Drude plasma energy and volume per atom calculated for crystals that contain aluminium

For 13 crystals that contain aluminium, the Drude plasma energy and volume per atom were calculated with r2SCAN using VASP and are given below.

| crystal | structure | Drude plasma energy (eV) | volume per atom (Å³) |
|---|---|---|---|
| LaAl2As2 | P-3m1 | 5.0 | 22.65 |
| LaAl2Ge2 | P-3m1 | 4.4 | 22.42 |
| AlInSbN | R3m | 2.9 | 21.65 |
| TiAl2Ag | P3m1 | 3.7 | 16.41 |
| Ti2AlCu | P3m1 | 2.9 | 15.42 |
| Al2CuAg | P3m1 | 6.7 | 15.07 |
| AlRu3 | Immm | 5.2 | 13.51 |
| AlIr | CsCl type | 4.3 | 13.42 |
| AlCu2Pt | Heusler | 8.5 | 13.09 |
| NbAlC | P4/nmm | 6.2 | 13.07 |
| AlCu | P4/mmm | 7.7 | 12.94 |
| AlWC2 | P3m1 | 3.4 | 12.62 |
| AlMoN2 | P3m1 | 3.6 | 11.13 |

Within this set, knowing the volume per atom of a crystal says little about its Drude plasma energy.